## Calculated distance to the site's neighbours and substitution energy for bismuth-doped crystals

The table below lists the distance to the site's neighbours and substitution energy of 8 bismuth-doped crystals. I calculated all values with PBEsol in VASP.

\begin{tabular}{lrrrr}
\hline
crystal & crystal structure & defect & mean distance to neighbours (Å) & substitution energy (eV) \\
\hline
MoN & WC type & Bi-doped, cell of 36 atoms & 2.3974 & 4.99 \\
GeSnO4 & P-42\_1m & Bi-doped, cell of 24 atoms & 2.1659 & 2.99 \\
In4SeS3 & Pm & Bi-doped, cell of 32 atoms & 2.8788 & 2.38 \\
Pb4Se3S & R-3m & Bi-doped, cell of 32 atoms & 3.1087 & 2.09 \\
PbTiO3 & P4mm & Bi-doped, cell of 30 atoms & 2.5403 & 1.04 \\
Hf4CoIr3Sb4 & P-43m & Bi-doped, cell of 24 atoms & 2.9651 & 1.00 \\
Cu2HgSiTe4 & I-42m & Bi-doped, cell of 32 atoms & 2.6773 & 0.99 \\
Ge2Sb2Te5 & Cm & Bi-doped, cell of 36 atoms & 3.1109 & -0.21 \\
\hline
\end{tabular}

As a rule of thumb, the substitution energy and the distance to the site's neighbours pull in opposite directions here: where the substitution energy is higher, the distance to the site's neighbours tends to be smaller. The tendency does not hold for Bi-doped Pb4Se3S compared with Bi-doped Cu2HgSiTe4. Although the substitution energy of Bi-doped Pb4Se3S is higher (2.09 eV against 0.99 eV), its distance to the site's neighbours, 3.1087 Å, is larger than the 2.6773 Å of Bi-doped Cu2HgSiTe4. The distances to the site's neighbours range from 2.1659 Å for Bi-doped GeSnO4 up to 3.1109 Å for Bi-doped Ge2Sb2Te5. The defects carry no charge, and their energies refer to atoms exchanged with the pure elements.